### Sheets that contain hydrogen: minimum direct gap, ionisation energy and electron affinity

For 12 sheets that contain hydrogen, the table gives minimum direct gap, ionisation energy and electron affinity. Everything in it was computed with HSE06@PBE in GPAW 26.7.0. Before these calculations, the structures had been relaxed with PBE+D3(BJ), which is another method.

```
crystal	form	minimum direct gap (eV)	ionisation energy (eV)	electron affinity (eV)
AlHO2	single layer	5.9	7.0	1.1
ZrP2H2O6	2 layers	6.4	7.9	1.5
CaH2O2	3 layers	5.3	6.2	0.9
MgH2O2	3 layers	5.0	5.9	0.9
CaHBr	single layer	5.6	7.4	1.9
LiPH2O2	2 layers	6.8	7.4	0.7
CaCdH4O4	single layer	4.5	5.9	1.5
H3OF	2 layers	9.1	10.7	1.5
MgZnH4O4	2 layers	4.5	5.5	1.0
SrH4O3	2 layers	5.9	7.7	1.9
Mg4H2O5	2 layers	4.2	5.0	0.8
HC	2 layers	4.4	5.4	1.0
```

The minimum direct gap ranges from 4.2 eV for Mg4H2O5 up to 9.1 eV for H3OF. Going up in ionisation energy, the minimum direct gap mostly goes up as well: a higher ionisation energy tends to come with a larger minimum direct gap. CaHBr doesn't fit that tendency. Its ionisation energy is higher than that of AlHO2 (7.4 eV against 7.0 eV), yet its minimum direct gap is smaller (5.6 eV against 5.9 eV). The 3 crystals that contain magnesium have a mean minimum direct gap of 4.6 eV. The rest come to 6.0 eV.